## Crystals of space group R-3: calculated elastic constant C33 and minimum optical phonon frequency

For 12 crystals of space group R-3, the following table gives the elastic constant C33 and minimum optical phonon frequency. These values come from calculations with PET-OMat-S, carried out in UPET. The mean atomic mass given in the table is not a result of the calculations but follows directly from the chemical formula.

| crystal | C33 (GPa) | mean atomic mass (u) | min. optical phonon at Γ (cm⁻¹) |
|---|---|---|---|
| Hf3CN | 364.30 | 112 | 108 |
| FeCu5Sn6 | 109.47 | 90 | 69 |
| Ba2TaBiS6 | 71.54 | 86 | −68 |
| Ba2TaSbS6 | 79.41 | 77 | −103 |
| Ba2TaAsS6 | 94.85 | 72 | −161 |
| CdHgC2S6 | 38.09 | 53 | −72 |
| Sr2LaFeO6 | 165.85 | 47 | 66 |
| Al10CuMo | 202.28 | 36 | 54 |
| Al10CoMo | 230.24 | 35 | 108 |
| ZrV6N7 | 382.14 | 35 | 52 |
| GaNiO3 | 245.56 | 35 | 157 |
| Na2PdO6 | 101.77 | 28 | 90 |

- The two ends of the table in elastic constant C33 are ZrV6N7, with 382.14 GPa, and CdHgC2S6, with 38.09 GPa, the former having the highest elastic constant C33 and the latter the lowest elastic constant C33.
- A general trend links the two properties, in that a higher elastic constant C33 usually comes with a higher minimum optical phonon frequency.
- Compare ZrV6N7 with Na2PdO6: ZrV6N7 has the higher elastic constant C33, 382.14 GPa against 101.77 GPa, while its minimum optical phonon frequency of 52 cm⁻¹ is lower than the 90 cm⁻¹ of Na2PdO6.
- Along Ba2TaAsS6 94.85 GPa, Ba2TaSbS6 79.41 GPa, Ba2TaBiS6 71.54 GPa, where only one element changes down its group, the elastic constant C33 decreases from each crystal to the next.

By convention, imaginary phonon frequencies are written in the table as negative numbers, and a structure that has them is not stable in the form shown. Calculations like these leave open whether every crystal listed here can be made. Some of them exist only on paper.